Crystals that contain titanium: density and volume per atom

For 12 crystals that contain titanium, the table gives the density and volume per atom as calculated with PBEsol in VASP. The column of mean atomic mass is derived from the formula and is not a result of the calculations.

\begin{tabular}{lrrr}
\hline
crystal & mean atomic mass (u) & density (g/cm³) & volume per atom (Å³) \\
\hline
TiAl (Cmmm) & 37.4 & 4.0 & 15.7 \\
TiO (P1) & 31.9 & 5.6 & 9.4 \\
HfTi (WC type) & 113.2 & 9.8 & 19.3 \\
NaTi2N3 (P-3m1) & 26.8 & 4.3 & 10.5 \\
TiTe2 (P-1) & 101.0 & 6.6 & 25.4 \\
TiTe2 (P4/mmm) & 101.0 & 5.8 & 29.1 \\
BaTiO3 (Cm) & 46.6 & 6.0 & 12.8 \\
TiPdO3 (I4/mcm) & 40.5 & 6.2 & 10.8 \\
TiB (P6\_3/mmc) & 29.3 & 3.5 & 14.0 \\
TiRh (P4/mmm) & 75.4 & 8.7 & 14.4 \\
TiCo (CsCl type) & 53.4 & 7.0 & 12.6 \\
TiTe2 (rutile) & 101.0 & 6.2 & 27.1 \\
\hline
\end{tabular}

In most cases, a crystal whose density is higher also has a higher mean atomic mass. An exception: TiCo, with a higher density than TiTe2 (P4/mmm) (7.0 g/cm³ against 5.8 g/cm³), has a mean atomic mass of 53.4 u, which is lower than the 101.0 u of TiTe2 (P4/mmm).

TiTe2 (P4/mmm) has heavier atoms than TiCo and is nevertheless less dense. Its atoms take up more room, 29.1 Å³ per atom compared with 12.6 Å³, and since density is mean atomic mass over volume per atom, this is what makes TiTe2 (P4/mmm) the less dense crystal. Highest value of density: HfTi, 9.8 g/cm³. Lowest value: TiB, 3.5 g/cm³.